# Table of Debye temperature, elastic constant C13 and elastic constant C11 for crystals of space group P4/nmm that contain oxygen

For 6 crystals of space group P4/nmm that contain oxygen, the Debye temperature, elastic constant C13 and elastic constant C11 were calculated with PET-OMAD-S in UPET 0.3.1 and collected in the table below.

```
crystal	elastic Debye temperature (K)	C13 (GPa)	C11 (GPa)
ZrSiO	614	76.6	309
MoO3	543	64.7	272
WMoO6	522	77.9	300
WO3	510	92.6	333
HfSiO	473	83.4	314
CrWO6	417	35.7	232
```

A higher elastic constant C11 tended to go with a higher elastic constant C13 in this table. An example that did not follow was ZrSiO against WMoO6. The elastic constant C11 was 309 GPa for ZrSiO and 300 GPa for WMoO6, yet the elastic constant C13 of ZrSiO (76.6 GPa) was lower than that of WMoO6 (77.9 GPa). At the two ends of the range of elastic constant C13 stood WO3 with 92.6 GPa and CrWO6 with 35.7 GPa.